Calculations with PET-MAD-S 1.6, carried out in UPET, yielded the mean nearest-neighbour distance and surface energy of the 10 films that contain arsenic shown in the table.

\begin{tabular}{lrrrr}
\hline
crystal & crystal structure & film & mean nearest-neighbour distance (Å) & surface energy (J/m²) \\
\hline
Al5As3P2(100) & I-4m2 & 7.9 Å & 2.378 & 0.891 \\
In6SbAs2P3(10-10) & P31m & 19.5 Å & 2.582 & 0.526 \\
BAs(110) & zinc blende & 11.8 Å & 2.042 & 1.604 \\
In5As4N(11-20) & R3m & 6.3 Å & 2.474 & 0.538 \\
BeGeAs2(11-20) & R3m & 7.6 Å & 2.276 & 0.853 \\
AlInSbAs(11-20) & R3m & 3.9 Å & 2.509 & 0.212 \\
Ga3Sb2As(100) & Imm2 & 6.3 Å & 2.512 & 0.603 \\
Ga3AsP2(11-20) & P3m1 & 3.9 Å & 2.315 & 0.643 \\
Ga5SbAs2P2(010) & Cm & 8.0 Å & 2.393 & 0.671 \\
GaInAsP(11-20) & R3m & 6.2 Å & 2.413 & 0.734 \\
\hline
\end{tabular}

Values of mean nearest-neighbour distance extend from 2.042 Å, calculated for BAs(110), up to 2.582 Å, calculated for In6SbAs2P3(10-10). A higher surface energy is in general accompanied by a smaller mean nearest-neighbour distance. The tendency is not followed by GaInAsP(11-20) and Ga3AsP2(11-20). Although the surface energy of GaInAsP(11-20) is higher (0.734 J/m² against 0.643 J/m²), its mean nearest-neighbour distance is larger than that of Ga3AsP2(11-20) (2.413 Å against 2.315 Å).